This screening covers 9 crystals that contain sodium. For each crystal, the static permittivity and maximum zone-centre phonon frequency without LO shift were computed at the PBEsol level using VASP.

```
crystal    structure  static relative permittivity  max. phonon at Γ, no LO shift (cm⁻¹)
Na3BrCl2      I4/mmm                          6.38                                183.59
NaBr       CsCl type                         17.12                                 78.45
Na2Cd3S4       P-43m                          8.98                                331.71
NaBrO3           R3m                          8.38                                772.12
Na2AlGaO4       C2/m                          9.52                                583.00
NaIO2F2         Cmcm                          8.55                                828.37
NaScO2          R-3m                         15.85                                527.70
NaAgF2          R-3m                          9.41                                317.87
NaLi2H3        P-3m1                         12.46                               1004.20
```

Within this set, the maximum zone-centre phonon frequency without LO shift does not follow the static permittivity in any evident way.